# Results for films with (110) faces: ionisation energy, electron affinity, mean nearest-neighbour distance and minimum direct gap

Listed are 19 films with (110) faces with their ionisation energy, electron affinity, mean nearest-neighbour distance and minimum direct gap, each calculated with r2SCAN in the unnamed plane-wave code.

| crystal | crystal structure | film | ionisation energy (eV) | electron affinity (eV) | mean nearest-neighbour distance (Å) | minimum direct gap (eV) |
|---|---|---|---|---|---|---|
| Cs4TlCl5(110) | I4 | 22.7 Å | 5.2 | 0.6 | 3.29 | 4.592 |
| KCl(110) | rock salt | 20.3 Å | 6.1 | 0.9 | 3.11 | 5.177 |
| ZrO2(110) | P2_1/c | 7.3 Å | 6.3 | 2.0 | 2.02 | 4.328 |
| YSc3InN5(110) | I4mm | 6.9 Å | 3.6 | 2.4 | 2.22 | 1.232 |
| LiZnP(110) | – | 14 Å, Li at the surface | 4.2 | 2.8 | 2.44 | 1.774 |
| YSc2N3(110) | I4/mmm | 9.3 Å | 3.3 | 2.9 | 2.22 | 0.446 |
| ZnS(110) | zinc blende | 3.9 Å | 6.3 | 3.0 | 2.24 | 3.331 |
| Mg2C(110) | antifluorite | 11.5 Å | 4.1 | 3.3 | 2.29 | 0.800 |
| TlPbI3(110) | Cmcm | 8.7 Å | 6.2 | 3.3 | 3.12 | 2.912 |
| SiO2(110) | rutile | 15.0 Å | 8.2 | 3.5 | 1.73 | 4.779 |
| ZrTiO4(110) | C2/m | 7.4 Å | 7.4 | 3.7 | 1.87 | 3.811 |
| ZrCoBi(110) | half-Heusler | 8.8 Å | 4.1 | 3.8 | 2.53 | 0.411 |
| AlInP2(110) | Pmc2_1 | 10.4 Å | 5.6 | 3.8 | 2.38 | 1.880 |
| AlAgSe2(110) | I-42d | 8.5 Å | 6.0 | 3.8 | 2.41 | 2.286 |
| MgHgTe2(110) | I-42d | 11.4 Å | 5.6 | 3.9 | 2.77 | 1.728 |
| InSb(110) | zinc blende | 7.0 Å | 4.8 | 4.3 | 2.83 | 1.067 |
| InAgSe2(110) | I-42d | 8.6 Å | 5.9 | 4.5 | 2.57 | 1.444 |
| BeSnAs2(110) | I-42d | 7.9 Å | 5.2 | 4.5 | 2.33 | 1.129 |
| CdSiP2(110) | I-42d | 6.0 Å | 5.5 | 4.7 | 2.28 | 0.849 |

Across these crystals, the mean nearest-neighbour distance gives no clear indication of the ionisation energy. Nearly equal in mean nearest-neighbour distance (2.22 Å and 2.24 Å), YSc2N3(110) and ZnS(110) differ clearly in ionisation energy (3.3 eV and 6.3 eV).